For 11 crystals that contain nickel we compute the density, formation energy and volume per atom with PBE, using CP2K, and collect the results in the table below. The mean atomic mass does not come from the calculations. It follows directly from the formula.

| crystal | density (g/cm³) | formation energy (eV/atom) | volume per atom (Å³) | mean atomic mass (u) |
|---|---|---|---|---|
| Ta2Ni (antifluorite) | 13.291 | 0.32 | 17.5 | 140.2 |
| Ni3Pt (Cu3Au type) | 12.494 | −0.08 | 12.3 | 92.8 |
| Ni3Pt3SiGe2 (Pm) | 12.385 | −0.39 | 13.9 | 103.9 |
| AlCdNiCu (F-43m) | 7.518 | 0.04 | 14.4 | 65.4 |
| NiPtSi4 (R-3m) | 6.752 | −0.33 | 15.0 | 61.0 |
| Co2Ni2Si3Ge (Pm) | 6.567 | −0.39 | 12.4 | 49.0 |
| TiAlCoNi (P4mm) | 6.243 | −0.51 | 12.8 | 48.1 |
| CoNi2WSi8 (P2/m) | 5.719 | −0.13 | 14.2 | 48.7 |
| Ti3Al6Ni2W (P2/m) | 5.682 | −0.39 | 14.8 | 50.6 |
| NiAgSe2S2 (P2/m) | 5.550 | −0.11 | 19.4 | 64.8 |
| ZrTiNiSi3 (Amm2) | 5.116 | −0.53 | 15.3 | 47.0 |

As a rule, though not without exception, the crystals with the higher mean atomic mass also show the higher formation energy. Compare Ni3Pt3SiGe2 with CoNi2WSi8. The mean atomic mass of Ni3Pt3SiGe2 is higher (103.9 u against 48.7 u), while its formation energy is lower (−0.39 eV/atom against −0.13 eV/atom).